Please find below the distance to the site's neighbours, maximum gap near the Fermi level and change in volume per atom of 16 point defects in crystals that contain oxygen, which I calculated with PBEsol in VASP.

```
crystal    crystal structure                                                               defect  mean distance to neighbours (Å)  max. gap near the Fermi level (eV)  change in volume (%)
SiO2                      P1                                                               25% Bi                            2.119                               3.971                10.180
CaCO3                   R-3c                                                               25% Al                            1.700                               4.032                 3.829
ScAlCu2O4               P2/m                                                               25% Cd                            2.126                               1.356                 3.803
Zr2HfTiO8                 P2                                                             4.17% As                            2.554                               1.286                 1.616
InCuO2                  R-3m                                           Hg-doped, cell of 28 atoms                            2.370                               0.302                 1.605
Mg2SO                 P4/mmm  Cl-doped, +0.5% biaxial strain in the (001) plane, cell of 32 atoms                            2.455                               2.946                 1.397
KClO3                    R3m                                           Rb-doped, cell of 35 atoms                            3.011                               5.038                 1.083
AlInO3                   R32                                           Sn-doped, cell of 40 atoms                            2.129                               2.174                 0.847
WO3                   P4/ncc                                           Ti-doped, cell of 32 atoms                            1.952                               0.398                -0.001
HfGeO4                  Cmmm                     6.25% F, −0.8% biaxial strain in the (010) plane                            2.084                               1.859                -0.118
Ta2O5                   Cmmm                                                                10% N                            1.995                               0.874                -0.360
MgZn3O4                 P3m1                                                             16.7% Li                            1.979                               1.116                -0.659
Mg4ZnO5                 C2/m                                                             12.5% Li                            2.151                               3.797                -1.032
MgTiO3                   R-3                                           Al-doped, cell of 40 atoms                            1.954                               3.470                -1.168
ZnSnO3                   R3c                                           Ge-doped, cell of 40 atoms                            1.950                               1.204                -1.851
NaNbO3                   R3c                                                               25% Zn                            2.395                               2.449                -2.815
```

The maximum gap near the Fermi level ranges from 0.302 eV for Hg-doped InCuO2 to 5.038 eV for Rb-doped KClO3. The maximum gap near the Fermi level does not follow the distance to the site's neighbours in any clear way here. The distance to the site's neighbours is 2.119 Å for SiO2 with 25% Bi and 2.084 Å for HfGeO4 with 6.25% F, practically the same. The maximum gap near the Fermi level, by contrast, is 3.971 eV and 1.859 eV respectively.